This table covers 19 crystals that contain germanium. Listed are volume per atom and density, calculated at the PET-OMat-S level with UPET 0.3.1. Unlike the other columns, mean atomic mass follows from the formula alone.

| crystal | structure | volume per atom (Å³) | mean atomic mass (u) | density (g/cm³) |
|---|---|---|---|---|
| GeC5 | P3m1 | 7.728 | 22.1 | 4.752 |
| Si5GeP2N6 | Pm | 13.501 | 25.6 | 3.154 |
| Si3Ge3N8 | P-6 | 11.608 | 29.6 | 4.232 |
| MgGeN2 | R-3m | 9.706 | 31.2 | 5.344 |
| Si4GeC | Imm2 | 17.288 | 32.8 | 3.153 |
| ZnGeO3 | C2/c | 12.505 | 37.2 | 4.940 |
| GeSnO4 | P-42_1m | 11.160 | 42.6 | 6.332 |
| Si7GeSn2C2 | Cm | 18.763 | 44.2 | 3.914 |
| Si2GeSnC2 | Cm | 15.389 | 45.3 | 4.883 |
| CdGeO3 | R-3 | 11.877 | 46.6 | 6.516 |
| TiCoGe | P-62m | 13.768 | 59.8 | 7.213 |
| SiGe3 | P3m1 | 22.881 | 61.5 | 4.463 |
| CoMoGe2 | P2_1 | 14.348 | 75.0 | 8.684 |
| TiNiW2Ge8 | Pm | 16.307 | 87.9 | 8.955 |
| HfSiGe | F222 | 17.087 | 93.1 | 9.044 |
| Ag5Ge2 | R-3m | 18.910 | 97.8 | 8.588 |
| ZnGeTe2 | P4/mmm | 25.514 | 98.3 | 6.398 |
| GeSn2Te2Se | P2_1/m | 29.847 | 107.4 | 5.974 |
| GeSnTe2 | R-3m | 29.866 | 111.6 | 6.207 |

The largest volume per atom in the table belongs to GeSnTe2 at 29.866 Å³, the smallest to GeC5 at 7.728 Å³. Mean atomic mass and volume per atom tend to rise together: where mean atomic mass is higher, volume per atom is usually larger. CdGeO3 and Si4GeC do not fit this pattern. Mean atomic mass is higher for CdGeO3 (46.6 u against 32.8 u), while its volume per atom is smaller (11.877 Å³ against 17.288 Å³). Averaged over the 3 crystals that contain tellurium, volume per atom is 28.409 Å³. Over the other crystals it is 14.552 Å³.